This table lists the bulk modulus and elastic constant C44 of 11 crystals of space group P-6m2 that contain palladium. All values were calculated with PET-OMat-S in UPET 0.3.1.

\begin{tabular}{lrr}
\hline
crystal & bulk modulus (GPa) & C44 (GPa) \\
\hline
Fe3Pd & 158.2 & 92 \\
PdIr4Si & 270.7 & 53 \\
CoNiPd2Ge2 & 169.6 & 50 \\
Ni3Pd & 188.6 & 47 \\
CoNi4Pd5 & 177.4 & 47 \\
Co2AgPd & 142.8 & 44 \\
InPd4 & 127.2 & 39 \\
DyFePd4 & 129.0 & 35 \\
In2Ni3Pd & 117.3 & 33 \\
Al2AgPdSn2 & 64.9 & 9 \\
AgAu4Pd & 127.0 & 5 \\
\hline
\end{tabular}

A rough rule holds in this set. A higher elastic constant C44 tends to come with a higher bulk modulus. Treat it as a tendency only. Here is a case that breaks the rule. Fe3Pd has an elastic constant C44 of 92 GPa, Ni3Pd one of 47 GPa. So the elastic constant C44 is higher for Fe3Pd. Its bulk modulus is 158.2 GPa, though, and that is lower than 188.6 GPa for Ni3Pd. Split the table in two. The 3 crystals that contain silver have a mean elastic constant C44 of 19 GPa. The others have a mean of 50 GPa. Start with the extremes. Fe3Pd has the highest elastic constant C44 in the table, at 92 GPa. AgAu4Pd has the lowest, at 5 GPa.